**Sheets that contain tellurium: calculated energy above the bulk and electron affinity**

Calculations with r2SCAN+D3(BJ) in VASP supply the energy above the bulk and electron affinity of 14 sheets that contain tellurium, and the table collects the results.

| crystal | form | energy above the bulk (J/m²) | electron affinity (eV) |
|---|---|---|---|
| MnBi2Te4 | single layer | 0.310 | 4.0 |
| Sb4Te5Se | single layer | 0.325 | 4.3 |
| BiSb3Te3Se3 | single layer | 0.327 | 4.5 |
| Hf2TeSe2S | single layer | 0.310 | 4.8 |
| Sb2Te3 | 2 layers | 0.337 | 4.2 |
| Bi2Te3 | 2 layers | 0.321 | 4.4 |
| InTe | 2 layers | 0.237 | 3.9 |
| BiSbTe3 | 2 layers | 0.320 | 4.3 |
| Ga2GePbTe2 | 2 layers | 0.252 | 4.5 |
| As2Te3 | single layer | 0.414 | 4.1 |
| Ga2In4TeSe5 | single layer | 0.254 | 4.2 |
| BiSbTeSe2 | 3 layers | 0.333 | 4.7 |
| Bi2Sb2Te5Se | 3 layers | 0.300 | 4.5 |
| ZrHfTeS3 | single layer | 0.303 | 5.1 |

The electron affinity ranges from 3.9 eV for InTe up to 5.1 eV for ZrHfTeS3, so these two crystals mark the smallest and the largest electron affinity in the table. The electron affinity does not appear to follow the energy above the bulk in any clear way for these crystals.